## Band gaps of crystals that contain tungsten

This page collects 7 crystals that contain tungsten together with their band gaps, which we calculated with PBE0 using PySCF 2.15.1. These calculations start from structures that had already been relaxed with PBE+D3(BJ). Note on the columns: the mean atomic mass follows from the formula alone and does not depend on the calculations.

| crystal | structure | band gap (eV) | mean atomic mass (u) |
|---|---|---|---|
| WMoSe4 | P-6m2 | 1.939 | 99.28 |
| WS2 | P6_3/mmc | 2.138 | 82.65 |
| WMoTe2Se2 | P3m1 | 1.669 | 115.49 |
| WSe2 | P6_3/mmc | 2.022 | 113.93 |
| WS2 | R3m | 2.138 | 82.65 |
| WMoS4 | P-6m2 | 2.055 | 68.01 |
| W2SeS3 | P3m1 | 2.023 | 90.47 |

Although the band gap of WSe2 (2.022 eV) is almost equal to that of W2SeS3 (2.023 eV), the two crystals differ markedly in mean atomic mass: 113.93 u against 90.47 u. There is a general tendency for the mean atomic mass to be lower in crystals whose band gap is larger, with some exceptions. WS2 (P6_3/mmc) and WMoS4 break the pattern: WS2 (P6_3/mmc) has the larger band gap of the two (2.138 eV versus 2.055 eV), and still its mean atomic mass (82.65 u) is higher than that of WMoS4 (68.01 u). Taken as a group, the 4 crystals that contain sulfur have a mean band gap of 2.088 eV, the others one of 1.877 eV.